We calculated the minimum direct gaps of 15 crystals that contain gallium. The method was PBEsol+D3. The calculations ran in GPAW 26.7.0. Structure relaxation was done separately, with PBEsol. The mean atomic mass is not a result of the calculations. It follows from the formula.

| crystal | structure | minimum direct gap (eV) | mean atomic mass (u) |
|---|---|---|---|
| Al2GaN3 | Cm | 3.4 | 27.6 |
| Al2GaInN4 | Cm | 1.7 | 36.8 |
| GaN | zinc blende | 1.8 | 41.9 |
| Al3Ga2InP6 | Pm | 1.4 | 43.4 |
| AlGa7P8 | P-4m2 | 1.4 | 47.7 |
| MgGa2Se2S2 | C2 | 2.2 | 55.1 |
| Ga3InP4 | P-4m2 | 1.3 | 56.0 |
| Ga3AsP2 | Imm2 | 1.4 | 57.7 |
| GaInP2 | I-42d | 1.1 | 61.6 |
| NaGaSe2 | I-42d | 1.8 | 62.7 |
| Ga5As3P2 | Cm | 1.0 | 63.5 |
| KGaSe2 | I-42d | 1.8 | 66.7 |
| Al2GaInSe6 | Pm | 0.8 | 71.2 |
| AlGaInAs3 | Imm2 | 0.5 | 72.7 |
| GaAgSe2 | I-42d | 0.2 | 83.9 |

Compare the mean atomic mass with the minimum direct gap. Where the mean atomic mass is higher, the minimum direct gap tends to be smaller. Compare KGaSe2 with Ga3InP4. KGaSe2 has a mean atomic mass of 66.7 u, Ga3InP4 one of 56.0 u. Still, KGaSe2 has a larger minimum direct gap, with 1.8 eV against 1.3 eV. The minimum direct gap ranges from 0.2 eV for GaAgSe2 to 3.4 eV for Al2GaN3. These calculations do not settle whether each crystal can be made. Several may exist only on paper.